## Electron affinity and mean nearest-neighbour distance of films that contain gallium: calculated values

Below are the electron affinity and mean nearest-neighbour distance of 11 films that contain gallium, all calculated with PBE using GPAW.

\begin{tabular}{lrrrr}
\hline
crystal & crystal structure & film & electron affinity (eV) & mean nearest-neighbour distance (Å) \\
\hline
GaCuS2(110) & I-42d & 9.5 Å & 4.2 & 2.279 \\
Ga2AsP(100) & Pmn2\_1 & 7.9 Å & 4.0 & 2.404 \\
Na2LiGaAs2(110) & Cmce & 9.2 Å & 3.4 & 2.666 \\
NbGaC2(10-10) & P6\_3mc & 8.9 Å & 3.4 & 1.978 \\
AlGa2SbAs2(100) & I-4m2 & 6.3 Å & 4.7 & 2.525 \\
GaCuTeSe(010) & Cc & 4.2 Å & 3.8 & 2.425 \\
AlGaInAs3(010) & Imm2 & 8.3 Å & 3.9 & 2.508 \\
GaInSbAs(010) & Pmm2 & 11.0 Å & 4.2 & 2.635 \\
GaSb(10-10) & wurtzite & 3.8 Å & 3.8 & 2.659 \\
Ga2InSbAs2(11-20) & P3m1 & 8.6 Å & 3.9 & 2.548 \\
GaInS3(10-10) & R32 & 7.4 Å & 5.0 & 2.390 \\
\hline
\end{tabular}

The electron affinity does not follow the mean nearest-neighbour distance in any clear way here. Ga2AsP(100) and GaInS3(10-10) have nearly the same mean nearest-neighbour distance (2.404 Å and 2.390 Å) but clearly different values of the electron affinity (4.0 eV and 5.0 eV).